We calculated the band gap and mean nearest-neighbour distance of 12 films that contain oxygen. The method was PW91, and the program was SIESTA 5.4.2.

| crystal | crystal structure | film | band gap (eV) | mean nearest-neighbour distance (Å) |
|---|---|---|---|---|
| GeO2(0001) | P3_121 | 13.4 Å | 3.029 | 1.7808 |
| Al2O3(100) | C2/m | 17.4 Å | 4.240 | 1.8043 |
| MnO2(100) | rutile | 11.1 Å | 0.000 | 1.8673 |
| CuRhO2(10-10) | R-3m | 5.4 Å | 0.000 | 1.8720 |
| CuO(101) | P4_2/mmc | 7.7 Å | 0.000 | 1.8869 |
| MgZnO2(11-20) | P3m1 | 4.9 Å | 2.252 | 1.9385 |
| YTaO4(010) | P2/c | 5.4 Å | 4.636 | 1.9525 |
| Li2NiAuO4(100) | I-4m2 | 10.8 Å | 0.000 | 1.9945 |
| SnO2(100) | rutile | 4.8 Å | 1.433 | 2.0636 |
| Mg2ZnO3(001) | Immm | 13.6 Å | 1.475 | 2.0876 |
| MgO(001) | rock salt | 4.2 Å | 3.604 | 2.1313 |
| ZnCdO2(110) | P4/mmm | 6.8 Å | 0.000 | 2.1910 |

No clear pattern connects the mean nearest-neighbour distance with the band gap in this table.